### Crystals that contain indium and their isotopically pure lattice thermal conductivity at 300 K, elastic constant C13, bulk modulus and transverse speed of sound

For 9 crystals that contain indium we ran PBEsol calculations in the unnamed plane-wave code. The table shows the resulting isotopically pure lattice thermal conductivity at 300 K, elastic constant C13, bulk modulus and transverse speed of sound. Whether all of these crystals can be made is not something these calculations answer. Some of them exist only on paper so far.

| crystal | lattice thermal conductivity at 300 K, single isotopes (W/(m K)) | C13 (GPa) | bulk modulus (GPa) | transverse speed of sound (km/s) |
|---|---|---|---|---|
| Al5InP6 (P3m1) | 32.1 | 44.3 | 83 | 3.8 |
| Ga3In2N5 (I-4m2) | 81.5 | 133.6 | 164 | 3.5 |
| AlGa3InAs5 (R3m) | 16.9 | 33.7 | 66 | 2.7 |
| AlGa2In2As5 (I-4m2) | 15.4 | 48.2 | 64 | 2.6 |
| GaIn2As2P (I-4m2) | 21.8 | 48.2 | 63 | 2.5 |
| Al2GaInSb4 (P-4m2) | 15.1 | 38.0 | 50 | 2.3 |
| Ga2In5As7 (R3m) | 12.5 | 33.3 | 58 | 2.3 |
| In7As6P (R3m) | 18.7 | 32.9 | 57 | 2.2 |
| AlGa2In2Sb5 (R3m) | 10.4 | 26.6 | 47 | 2.1 |

On the whole, a higher transverse speed of sound goes with a higher bulk modulus in this table. Expect some exceptions. Not every pair follows this. For Al5InP6 the transverse speed of sound is 3.8 km/s and the bulk modulus is 83 GPa. For Ga3In2N5 they are 3.5 km/s and 164 GPa. So the higher transverse speed of sound here comes with the lower bulk modulus. Among these crystals, Al5InP6 has the highest transverse speed of sound (3.8 km/s) and AlGa2In2Sb5 the lowest (2.1 km/s).